The table lists 6 crystals that contain titanium together with their minimum optical phonon frequency, density, mean nearest-neighbour distance and maximum zone-centre phonon frequency without LO shift. All values were calculated with LDA in SIESTA 5.4.2.

| crystal | structure | min. optical phonon at Γ (cm⁻¹) | density (g/cm³) | mean nearest-neighbour distance (Å) | max. phonon at Γ, no LO shift (cm⁻¹) |
|---|---|---|---|---|---|
| TiNbRu2 | Heusler | 183.56 | 9.75 | 2.667 | 225.38 |
| TiFe2Sn | Heusler | 240.08 | 8.88 | 2.566 | 277.36 |
| HfTiS4 | P-3m1 | 37.16 | 5.16 | 2.454 | 365.86 |
| TiSnS4 | C2/m | −77.51 | 4.18 | 2.443 | 352.58 |
| Ba2TiPbO6 | P4/mmm | −279.76 | 7.49 | 2.162 | 749.73 |
| TiSnF6 | Fm-3m | −46.11 | 3.13 | 1.920 | 641.03 |

On the whole, a larger mean nearest-neighbour distance goes with a lower maximum zone-centre phonon frequency without LO shift in this table. A few crystals may not follow this. Not every pair fits. Compare HfTiS4 (mean nearest-neighbour distance 2.454 Å, maximum zone-centre phonon frequency without LO shift 365.86 cm⁻¹) with TiSnS4 (mean nearest-neighbour distance 2.443 Å, maximum zone-centre phonon frequency without LO shift 352.58 cm⁻¹). The mean nearest-neighbour distance is larger for HfTiS4, and yet the maximum zone-centre phonon frequency without LO shift is higher. The largest mean nearest-neighbour distance in this set belongs to TiNbRu2, and the smallest mean nearest-neighbour distance belongs to TiSnF6. Their values are 2.667 Å and 1.920 Å. Look for negative numbers among the phonon frequencies. They stand for imaginary frequencies, which mean that this form of the structure is not stable.